**Films with (110) faces: density of states near the Fermi level, mean nearest-neighbour distance and surface energy**

We ran PBEsol calculations in VASP on 6 films with (110) faces, and what you see in the table are the resulting density of states near the Fermi level, mean nearest-neighbour distance and surface energy.

```
crystal,crystal structure,film,DOS within 0.2 eV of the Fermi level (states/eV per atom),mean nearest-neighbour distance (Å),surface energy (J/m²)
NiPdSi2(110),Pmm2,11.4 Å,0.243,2.351,1.000
Li2AuSn(110),F-43m,6.8 Å,0.433,2.672,0.841
Ta2N(110),I4_1/amd,7.7 Å,0.736,2.059,3.295
RhPb(110),CsCl type,4.7 Å,0.897,2.813,0.598
Co5Pd(110),P4/mmm,5.4 Å,1.434,2.402,2.591
CoNiPdPt(110),P4mm,3.8 Å,1.564,2.468,2.304
```

The surface energy spans from 0.598 J/m² for RhPb(110) up to 3.295 J/m² for Ta2N(110). Now compare surface energy with mean nearest-neighbour distance: crystals with a higher surface energy mostly have a smaller mean nearest-neighbour distance. Against the trend, Co5Pd(110) has a higher surface energy than NiPdSi2(110), 2.591 J/m² against 1.000 J/m², and a mean nearest-neighbour distance that is larger, 2.402 Å against 2.351 Å.